The values in this table come from PBE calculations in Quantum ESPRESSO and cover the band gaps of 10 crystals that contain magnesium. All calculations use structures relaxed beforehand with PBEsol. The formula alone fixes the mean atomic mass, so this column is not a calculated result. Measured band gaps are usually larger than those from PBE.

| crystal | structure | mean atomic mass (u) | band gap (eV) |
|---|---|---|---|
| Mg5ZnO6 | Cmmm | 23.6 | 2.94 |
| MgCdH3F | Amm2 | 26.5 | 1.81 |
| Mg2ZnO3 | P-3m1 | 27.0 | 3.17 |
| Mg5SeS4 | R3m | 32.9 | 2.81 |
| MgMn4S6 | R-3 | 39.7 | 0.00 |
| MgHgHF3 | Cmcm | 47.1 | 2.90 |
| MgVAs | Fmm2 | 50.1 | 0.00 |
| MgCdS2 | R3m | 50.2 | 1.95 |
| MgHf2O5 | Cmcm | 57.7 | 5.00 |
| MgZn5Te6 | R3 | 93.1 | 1.39 |

For the 3 crystals that contain oxygen, the mean band gap comes to 3.70 eV. The remaining crystals average 1.55 eV. Sorting by band gap leaves the mean atomic mass without a recognizable pattern.